Calculated volume per atom, density and formation energy of crystals of space group P-3m1

This section reports calculated volume per atom, density and formation energy for 10 crystals of space group P-3m1. All values were obtained with MACE-MPA-0 as implemented in MACE.

\begin{tabular}{lrrr}
\hline
crystal & volume per atom (Å³) & density (g/cm³) & formation energy (eV/atom) \\
\hline
ZrHf2C2N & 12.5 & 10.802 & -1.30 \\
NiSi2 & 12.8 & 4.970 & -0.10 \\
SrMg2As2 & 25.4 & 3.738 & -0.97 \\
NaCu4S4 & 17.4 & 4.297 & -0.38 \\
HfSn2O6 & 11.0 & 8.599 & -2.27 \\
TiCrSe2 & 18.3 & 5.862 & -0.70 \\
SiCO4 & 13.8 & 2.093 & -1.52 \\
Ba3ZrPb2O9 & 16.1 & 7.305 & -2.36 \\
Sr3SO2 & 20.7 & 4.369 & -2.52 \\
NiCu5 & 11.8 & 8.821 & 0.00 \\
\hline
\end{tabular}

Of the crystals in the table, ZrHf2C2N has the highest density at 10.802 g/cm³, and SiCO4 the lowest at 2.093 g/cm³. Crystals with a larger volume per atom tend to have a lower density, although the relation is not strict. One departure from the trend concerns TiCrSe2 and SiCO4. With a volume per atom of 18.3 Å³, TiCrSe2 lies above SiCO4 at 13.8 Å³, but its density, 5.862 g/cm³, is higher than that of SiCO4, 2.093 g/cm³. In the case of TiCrSe2 and SiCO4, the larger volume per atom of TiCrSe2 is more than compensated by its mean atomic mass of 64 u, compared with 17 u. As a result, TiCrSe2 is the denser of the two.